### Table of electron affinity, ionisation energy and minimum direct gap for films with (11-20) faces

The table lists the electron affinity, ionisation energy and minimum direct gap of 7 films with (11-20) faces, as calculated with HSE06@PBE in GPAW 26.7.0. All calculations use crystal structures that had previously been relaxed with LDA.

```
crystal         crystal structure             film  electron affinity (eV)  ionisation energy (eV)  minimum direct gap (eV)
Li3Sb(11-20)             P6_3/mmc            4.6 Å                    2.38                    3.74                    1.360
In3AsP2(11-20)               P3m1            4.2 Å                    3.33                    5.61                    2.436
SiGe3(11-20)                  R3m  9.8 Å, H-capped                    3.13                    4.73                    1.605
CsICl2(11-20)                R-3m            6.0 Å                    3.31                    6.74                    3.679
MgGeO3(11-20)                 R-3            4.9 Å                    3.68                    8.16                    4.622
RbLiO(11-20)             P6_3/mmc            5.1 Å                    1.32                    3.87                    2.666
SrHfN2(11-20)                R-3m            4.9 Å                    2.11                    3.28                    1.170
```

Crystals with a higher ionisation energy tend to have a larger electron affinity as well. One exception concerns CsICl2(11-20) and In3AsP2(11-20). The ionisation energy is higher for CsICl2(11-20) (6.74 eV) than for In3AsP2(11-20) (5.61 eV), while the electron affinity of CsICl2(11-20), at 3.31 eV, is smaller than that of In3AsP2(11-20), at 3.33 eV. The electron affinity ranges from 1.32 eV for RbLiO(11-20) to 3.68 eV for MgGeO3(11-20).